For this exercise, 12 crystals that contain lithium were calculated with PET-OMat-S in UPET 0.3.1, and the table gives their longitudinal speed of sound, Debye temperature, Poisson's ratio and minimum optical phonon frequency.

<table>
<tr><th>crystal</th><th>structure</th><th>longitudinal speed of sound (km/s)</th><th>elastic Debye temperature (K)</th><th>Poisson's ratio</th><th>min. optical phonon at Γ (cm⁻¹)</th></tr>
<tr><td>LiAl2AgTe4</td><td>I-4</td><td>3.4</td><td>190</td><td>0.311</td><td>38.7</td></tr>
<tr><td>BaLi2Se2</td><td>I4/mmm</td><td>3.9</td><td>252</td><td>0.264</td><td>61.3</td></tr>
<tr><td>LiCrTe2</td><td>P-3m1</td><td>4.0</td><td>286</td><td>0.180</td><td>115.3</td></tr>
<tr><td>LiInS2</td><td>R3m</td><td>4.0</td><td>249</td><td>0.296</td><td>61.0</td></tr>
<tr><td>LiY2ZnIn2</td><td>P-6m2</td><td>4.0</td><td>263</td><td>0.265</td><td>-52.7</td></tr>
<tr><td>Li2PdH4</td><td>I4/mmm</td><td>4.1</td><td>362</td><td>0.278</td><td>222.1</td></tr>
<tr><td>CaLiAlAs2</td><td>Pmmm</td><td>4.3</td><td>235</td><td>0.344</td><td>65.7</td></tr>
<tr><td>NaLi6Sc</td><td>R-3m</td><td>4.5</td><td>239</td><td>0.377</td><td>76.2</td></tr>
<tr><td>LiCdN</td><td>half-Heusler</td><td>4.8</td><td>266</td><td>0.413</td><td>270.8</td></tr>
<tr><td>Li5HfP3</td><td>C2/c</td><td>5.2</td><td>397</td><td>0.221</td><td>88.2</td></tr>
<tr><td>Li6MnCoN4</td><td>I222</td><td>7.3</td><td>692</td><td>0.224</td><td>117.9</td></tr>
<tr><td>Li3FeN2</td><td>Ibam</td><td>7.6</td><td>724</td><td>0.214</td><td>145.2</td></tr>
</table>

The highest minimum optical phonon frequency in the table is that of LiCdN, at 270.8 cm⁻¹. At the other end stands LiY2ZnIn2, with -52.7 cm⁻¹. Crystals with a higher minimum optical phonon frequency mostly have a higher longitudinal speed of sound as well. Not every pair follows this. Although Li2PdH4 has a higher minimum optical phonon frequency than Li5HfP3 (222.1 cm⁻¹ against 88.2 cm⁻¹), its longitudinal speed of sound is lower (4.1 km/s against 5.2 km/s). Splitting the table helps: the 3 crystals that contain nitrogen average 178.0 cm⁻¹ in minimum optical phonon frequency, while the others average 75.1 cm⁻¹.

When you meet a negative number among the phonon frequencies in the table, read it as an imaginary frequency. The structure in this form is then not stable.